## Films with (100) faces: calculated density of states near the Fermi level and work function

We begin with a table of 9 films with (100) faces. It shows the density of states near the Fermi level and work function of each crystal, calculated in SIESTA 5.4.2 with AM05. The crystal structures used here had previously been relaxed with PBEsol.

```
crystal       crystal structure    film  DOS within 0.2 eV of the Fermi level (states/eV per atom)  work function (eV)
LaMnSi(100)              P4/nmm  10.0 Å                                                        0.8                 2.4
RbMnTe2(100)              I-4m2   8.6 Å                                                        0.4                 3.7
Ti2Pd(100)               I4/mmm   7.7 Å                                                        1.3                 3.1
InNi2Sb(100)             Pmn2_1   3.8 Å                                                        0.8                 4.1
NbMnO4(100)               I-4m2   7.8 Å                                                        0.2                 5.2
CoNiSi2(100)               P2_1  13.2 Å                                                        0.3                 4.8
PdPtGe2(100)             Pmn2_1   5.5 Å                                                        0.5                 4.4
In4Au(100)                 C2/m  12.1 Å                                                        0.4                 3.9
NiSi(100)                  Pnma  10.2 Å                                                        0.4                 4.6
```

In most cases, a crystal whose density of states near the Fermi level is higher has a work function that is smaller. The trend does not hold for InNi2Sb(100) and RbMnTe2(100). Although the density of states near the Fermi level of InNi2Sb(100) is higher (0.8 states/eV per atom compared with 0.4 states/eV per atom), its work function of 4.1 eV is larger than the 3.7 eV of RbMnTe2(100).